This table gives longitudinal speed of sound and basal-plane phonon-limited resistivity at 300 K for 7 crystals that contain nickel, all values calculated with r2SCAN in the unnamed plane-wave code.

```
crystal,structure,longitudinal speed of sound (km/s),basal-plane phonon-limited resistivity at 300 K (μΩ cm)
NiSe,NiAs type,4.574,38.59
Ta2Ni,I4/mcm,4.910,48.03
Ti2NiW,P4/mmm,5.201,22.00
NiW,P4/mmm,5.241,12.20
TaNi3,I4/mmm,5.552,8.83
Al3NiPtRh,P4mm,5.614,12.83
AlNi,CsCl type,6.887,5.47
```

Of the crystals listed, AlNi has the highest longitudinal speed of sound (6.887 km/s) and NiSe the lowest longitudinal speed of sound (4.574 km/s). Crystals with a higher basal-plane phonon-limited resistivity at 300 K generally have a lower longitudinal speed of sound. The tendency does not hold for Ta2Ni and NiSe: the basal-plane phonon-limited resistivity at 300 K of Ta2Ni is higher (48.03 μΩ cm against 38.59 μΩ cm), while its longitudinal speed of sound is higher (4.910 km/s against 4.574 km/s).